Using VASP with r2SCAN, we calculated the net spin moments per atom of 10 crystals that contain strontium, and the results are collected in the table. Prior to these calculations, PBEsol was used to relax the structures. Only the formula is needed for the mean atomic mass, so it is not a result of the calculations.

```
crystal      structure  net moment per atom (μB)  mean atomic mass (u)
Sr2TiMnO6       P4/mmm                     0.303                  37.4
Sr2ScMnO5F        Pmmm                     0.308                  37.4
SrEuGe4          I-4m2                     1.136                  88.4
Sr2Fe4P3Br3       Amm2                     1.002                  60.9
Sr2NiMoO6        Fm-3m                     0.200                  42.6
BaSrRu2O6         Pmma                     0.403                  52.3
SrEuSiGe3         Imm2                     1.139                  80.9
BaSrRu2O6         Imm2                     0.401                  52.3
SrMn2As2         P-3m1                     1.310                  69.5
SrCaRu2O6         Imm2                     0.400                  42.6
```

Among all entries, SrMn2As2 shows the largest net spin moment per atom (1.310 μB) and Sr2NiMoO6 the smallest (0.200 μB). Across the table, net spin moment per atom mostly increases along with mean atomic mass, so a higher mean atomic mass tends to mean a larger net spin moment per atom. Consider SrEuGe4 and SrMn2As2. Although the mean atomic mass of SrEuGe4 is higher (88.4 u against 69.5 u), its net spin moment per atom is smaller: 1.136 μB against 1.310 μB. Of the entries, 6 contain oxygen. Their mean net spin moment per atom is 0.336 μB, against 1.147 μB for the remainder.